Minimum direct gap, electron affinity and ionisation energy of films with (110) faces

We have now calculated the minimum direct gap, electron affinity and ionisation energy for 14 films with (110) faces, using HSE03 in VASP 6.6.1, and the results are collected in the table. For the geometry, we relied on structures relaxed earlier with PBEsol.

\begin{tabular}{lrrrrr}
\hline
crystal & crystal structure & film & minimum direct gap (eV) & electron affinity (eV) & ionisation energy (eV) \\
\hline
LiH(110) & rock salt & 7.0 Å & 3.7 & 0.979 & 4.66 \\
In2SbAs(110) & – & 9 Å, Sb at the surface & 1.2 & 3.612 & 4.72 \\
CaS(110) & rock salt & 10.0 Å & 2.8 & 2.003 & 4.77 \\
Si3GeC2(110) & C222\_1 & 9.1 Å & 1.1 & 4.099 & 4.88 \\
PbTe(110) & rock salt & 9.1 Å & 1.2 & 3.753 & 4.93 \\
CuI(110) & zinc blende & 18.9 Å & 2.6 & 2.798 & 5.42 \\
InP(110) & – & 8 Å, P at the surface & 1.9 & 3.741 & 5.54 \\
HgS(110) & zinc blende & 12.5 Å & 1.0 & 4.902 & 5.95 \\
LiI(110) & – & 10 Å, Li at the surface & 4.3 & 1.901 & 6.21 \\
AlCuSe2(110) & I-42d & 3.9 Å & 3.3 & 3.135 & 6.39 \\
TiSnS4(110) & Imma & 10.0 Å & 1.5 & 5.154 & 6.64 \\
ZrHfO4(110) & I4\_1/a & 7.1 Å & 5.0 & 1.753 & 6.69 \\
TiS2(110) & I-42d & 7.6 Å & 1.7 & 5.326 & 7.06 \\
CoSbO4(110) & Imma & 6.3 Å & 2.8 & 4.612 & 7.33 \\
\hline
\end{tabular}

On the whole, the minimum direct gap goes down as the electron affinity goes up, although some crystals may not fit the trend. TiS2(110) and Si3GeC2(110) go against this. The electron affinity of TiS2(110) is larger (5.326 eV versus 4.099 eV), but its minimum direct gap, 1.7 eV, is larger than the 1.1 eV of Si3GeC2(110). ZrHfO4(110) comes out on top for minimum direct gap with 5.0 eV, while HgS(110) sits at the bottom with 1.0 eV.